**Effective hole mass, band gap and mean nearest-neighbour distance of crystals of space group Pmn2_1, a worked exercise**

Here 13 crystals of space group Pmn2_1 are set out with their effective hole mass, band gap and mean nearest-neighbour distance. None of these figures is measured: each was computed with rev-vdW-DF2 in VASP.

```
crystal   hole mass (mₑ)  band gap (eV)  mean nearest-neighbour distance (Å)
GeO                 0.52            1.2                                 1.94
Ge2NF               0.73            0.7                                 2.06
SnO                 0.88            1.4                                 2.15
Ge2NCl              0.76            0.8                                 2.15
Sn2PF               0.50            0.5                                 2.46
W2TeS3              1.48            0.4                                 2.47
Ge2PBr              0.42            1.1                                 2.50
GeSnPCl             0.46            0.9                                 2.53
W2TeSe3             1.02            0.8                                 2.58
ZnSnTe2             0.40            0.3                                 2.71
Sn2SeS              0.25            0.6                                 2.72
SnPbTeS             0.13            0.3                                 2.83
SnPbTeSe            0.24            0.6                                 2.92
```

The effective hole mass and the mean nearest-neighbour distance broadly move in opposite directions: the crystals with a larger effective hole mass are, for the most part, those with a smaller mean nearest-neighbour distance. Compare W2TeS3 with GeO. The effective hole mass of W2TeS3 is larger (1.48 mₑ against 0.52 mₑ), while its mean nearest-neighbour distance is larger (2.47 Å against 1.94 Å). No crystal in the table exceeds the mean nearest-neighbour distance of SnPbTeSe, which is 2.92 Å, and none falls below that of GeO, which is 1.94 Å. Calculations of this sort leave open whether all of these crystals can be made. Some of them exist only on paper.